**Crystals of two elements: calculated mean nearest-neighbour distance and formation energy**

We calculate the mean nearest-neighbour distance and formation energy of 16 crystals of two elements with PET-OMat-S in UPET 0.3.1, and the table below gives the results.

| crystal | structure | mean nearest-neighbour distance (Å) | formation energy (eV/atom) |
|---|---|---|---|
| TiS | zinc blende | 2.3603 | −0.97 |
| Nb6C5 | C2/m | 2.1542 | −0.59 |
| Ta5Si3 | P6_3/mcm | 2.6100 | −0.52 |
| AlCo3 | Cu3Au type | 2.5258 | −0.18 |
| Li9Al4 | P-1 | 2.6900 | −0.16 |
| Mn3Ge | Cu3Au type | 2.5854 | −0.14 |
| MoGe2 | Pnma | 2.6159 | −0.10 |
| In2Bi | P6_3/mmc | 3.2469 | −0.02 |
| Pt3Rh | Cu3Au type | 2.7812 | −0.01 |
| Si5Ge3 | Amm2 | 2.3945 | 0.02 |
| W6C5 | C2/m | 2.1627 | 0.13 |
| SiGe | Iba2 | 2.3992 | 0.17 |
| Cu7Ag | P-6m2 | 2.3934 | 0.27 |
| Cu3Ru | Cu3Au type | 2.6065 | 0.29 |
| Ni3Sn | R-3m | 2.5083 | 0.33 |
| CoRu2 | Fmmm | 2.5495 | 0.45 |

No clear tendency connects formation energy and mean nearest-neighbour distance in the table. CoRu2 has the highest formation energy in the table, 0.45 eV/atom, and TiS has the lowest formation energy, −0.97 eV/atom.